### Volume per atom, band gap and density for a set of crystals of space group P4/nmm

This table gives calculated values of the volume per atom, band gap and density for 6 crystals of space group P4/nmm. The calculations used PBE+SOC as implemented in the unnamed plane-wave code. The mean atomic mass in the table is not a result of the calculations but follows directly from the chemical formula.

| crystal | volume per atom (Å³) | mean atomic mass (u) | band gap (eV) | density (g/cm³) |
|---|---|---|---|---|
| CsNaTe | 45.7 | 94.50 | 1.026 | 3.43 |
| NaLiTe | 25.3 | 52.51 | 1.994 | 3.44 |
| NaCuTe | 23.1 | 71.38 | 0.425 | 5.12 |
| NaAgTe | 26.2 | 86.15 | 0.200 | 5.45 |
| NaAuTe | 25.8 | 115.85 | 0.000 | 7.46 |
| NbW | 17.0 | 138.37 | 0.000 | 13.52 |

There is a tendency for the density to be lower where the band gap is larger. NaLiTe and CsNaTe go against this tendency. The band gap of NaLiTe is larger (1.994 eV against 1.026 eV), while its density is higher: 3.44 g/cm³ against 3.43 g/cm³. Along NaCuTe 0.425 eV, NaAgTe 0.200 eV, NaAuTe 0.000 eV, one element changes down a single group, and each step brings a smaller value of the band gap.